Calculated maximum atomic spin moment and density of states near the Fermi level for crystals that contain cobalt

For each of 10 crystals that contain cobalt, the table gives the maximum atomic spin moment and density of states near the Fermi level as calculated with r2SCAN+rVV10 in VASP. Structures come from an earlier relaxation with PBE.

| crystal | structure | max. spin moment of an atom (μB) | DOS within 0.2 eV of the Fermi level (states/eV per atom) |
|---|---|---|---|
| MnCoB2 | Pmn2_1 | 2.32 | 0.373 |
| FeCoB2 | Pmn2_1 | 1.85 | 0.446 |
| Fe2Co4SiPb | R-3m | 3.04 | 0.466 |
| Fe2CoNiB2 | Fmm2 | 2.41 | 0.560 |
| Co7SiGe | P3m1 | 1.87 | 0.773 |
| Fe3Co2Ni | Cmmm | 3.04 | 0.776 |
| AlCoPt | P3m1 | 1.58 | 0.792 |
| Co3Ir | P6_3/mmc | 1.96 | 0.813 |
| CoNiF4 | Cmmm | 2.77 | 0.842 |
| LaCo5 | P6/mmm | 1.76 | 1.331 |

A similar density of states near the Fermi level does not mean a similar maximum atomic spin moment. For Co7SiGe and Fe3Co2Ni the density of states near the Fermi level is 0.773 states/eV per atom and 0.776 states/eV per atom, but the maximum atomic spin moment is 1.87 μB and 3.04 μB. Sorting by density of states near the Fermi level does not bring the maximum atomic spin moment into any clear order. Averaged over the 3 crystals that contain nickel, the maximum atomic spin moment is 2.74 μB. The remaining crystals average 2.05 μB.